### Point defects in crystals that contain ruthenium: density of states near the Fermi level and change in volume per atom

This table holds calculated values for 19 point defects in crystals that contain ruthenium. It gives their density of states near the Fermi level and change in volume per atom. HSE06 in the unnamed plane-wave code was used.

| crystal | crystal structure | defect | DOS within 0.4 eV of the Fermi level (states/eV per atom) | change in volume (%) |
|---|---|---|---|---|
| NbRu3 | Cu3Au type | 16.7% Co | 0.80 | -2.71 |
| RuO2 | P4_2/mnm | As-doped, cell of 24 atoms | 0.25 | -1.08 |
| Nb3Ru | P4/mmm | Mo-doped, cell of 32 atoms | 0.44 | -0.39 |
| Mg2Ga3Ru | R-3m | Zn-doped, cell of 24 atoms | 0.32 | -0.28 |
| TiRu | CsCl type | Mo-doped, cell of 32 atoms | 0.24 | -0.09 |
| Ru | hcp | V-doped, cell of 36 atoms | 0.63 | -0.04 |
| NbAlRu2 | Heusler | Ga-doped, cell of 32 atoms | 0.02 | 0.04 |
| Al3Ru4Mo | I4/mmm | Cu-doped, cell of 32 atoms | 0.17 | 0.05 |
| Al3Rh2Ru | P4/mmm | Zn-doped, cell of 24 atoms | 0.21 | 0.14 |
| CaRu4Sn6 | I-42m | Bi-doped, cell of 33 atoms | 0.39 | 0.49 |
| Al6CoRh2Ru3 | Cmmm | Ir-doped, cell of 48 atoms | 0.27 | 0.56 |
| AlRu | CsCl type | 3.7% As | 0.55 | 0.63 |
| TiAl5Ru6 | Cmmm | In-doped, cell of 36 atoms | 0.54 | 1.37 |
| Al6Ni3PtRu2 | P4/mmm | 16.7% Ge | 0.27 | 1.38 |
| Mg3Sc2Ru | P4/mmm | Ca-doped, cell of 54 atoms | 0.34 | 1.66 |
| VRu | CsCl type | Nb-doped, cell of 32 atoms | 0.73 | 1.91 |
| BaRuO3 | R-3m | Sb-doped, cell of 30 atoms | 0.31 | 2.75 |
| Sr2RuO4 | I4/mmm | Cl-doped, cell of 35 atoms | 0.28 | 3.53 |
| Ti4AlRu5 | P4/mmm | 25% Hf | 0.18 | 3.76 |

The change in volume per atom ranges from -2.71 % for NbRu3 with 16.7% Co to 3.76 % for Ti4AlRu5 with 25% Hf. The change in volume per atom varies without a clear pattern as the density of states near the Fermi level changes.